The table covers 9 films that contain tungsten. Its columns give the density of states near the Fermi level and surface energy. Every value comes from a calculation with PBE in GPAW.

```json
[
  {"crystal": "NbW4(0001)", "crystal structure": "R-3m", "film": "13.9 Å", "DOS within 0.2 eV of the Fermi level (states/eV per atom)": 0.7, "surface energy (J/m²)": 3.408},
  {"crystal": "NbW(100)", "crystal structure": "Cmmm", "film": "9.7 Å", "DOS within 0.2 eV of the Fermi level (states/eV per atom)": 1.3, "surface energy (J/m²)": 3.337},
  {"crystal": "W2Mo5(110)", "crystal structure": "C2/m", "film": "4.3 Å", "DOS within 0.2 eV of the Fermi level (states/eV per atom)": 1.2, "surface energy (J/m²)": 3.013},
  {"crystal": "WSi2(100)", "crystal structure": "I4/mmm", "film": "8.1 Å", "DOS within 0.2 eV of the Fermi level (states/eV per atom)": 0.6, "surface energy (J/m²)": 2.654},
  {"crystal": "TiNi4W(100)", "crystal structure": "C2/m", "film": "11.7 Å", "DOS within 0.2 eV of the Fermi level (states/eV per atom)": 0.9, "surface energy (J/m²)": 2.514},
  {"crystal": "WMoC2(10-10)", "crystal structure": "P-3m1", "film": "5.1 Å", "DOS within 0.2 eV of the Fermi level (states/eV per atom)": 0.7, "surface energy (J/m²)": 2.445},
  {"crystal": "Cu5W(10-10)", "crystal structure": "P6_322", "film": "11.7 Å", "DOS within 0.2 eV of the Fermi level (states/eV per atom)": 0.8, "surface energy (J/m²)": 2.022},
  {"crystal": "MgW(100)", "crystal structure": "Cmmm", "film": "8.4 Å", "DOS within 0.2 eV of the Fermi level (states/eV per atom)": 0.8, "surface energy (J/m²)": 1.823},
  {"crystal": "K2WCl6(111)", "crystal structure": "Fm-3m", "film": "17.3 Å", "DOS within 0.2 eV of the Fermi level (states/eV per atom)": 1.3, "surface energy (J/m²)": 0.058}
]
```

Knowing the surface energy of a crystal in this table says little about its density of states near the Fermi level. NbW4(0001) has the highest surface energy in the table, at 3.408 J/m². K2WCl6(111) has the lowest, at 0.058 J/m².